# Crystals of space group I-4m2, mean nearest-neighbour distance and density from calculation

For 10 crystals of space group I-4m2, mean nearest-neighbour distance and density were computed at the PBE level using GPAW 26.7.0 and are summarized in the table.

```
crystal      mean nearest-neighbour distance (Å)  density (g/cm³)
NaAlH4                                      1.79              1.2
ScGeSbS4                                    2.62              3.9
AlIn2AsP2                                   2.51              4.3
SiGe5                                       2.47              4.6
CsRb2Ga9                                    2.87              4.8
Sc2GeTe2Se2                                 2.78              5.2
Ge2Sn                                       2.61              5.2
GeBiSbTe4                                   3.04              6.6
NbWO4                                       2.00              8.3
W4BTe                                       2.34             13.9
```

W4BTe has the highest density in the table (13.9 g/cm³), and NaAlH4 has the lowest density (1.2 g/cm³). Density and mean nearest-neighbour distance show no systematic correlation here. For the subset of 3 crystals that contain tellurium, the mean density is 8.6 g/cm³. For the remaining crystals it is 4.6 g/cm³.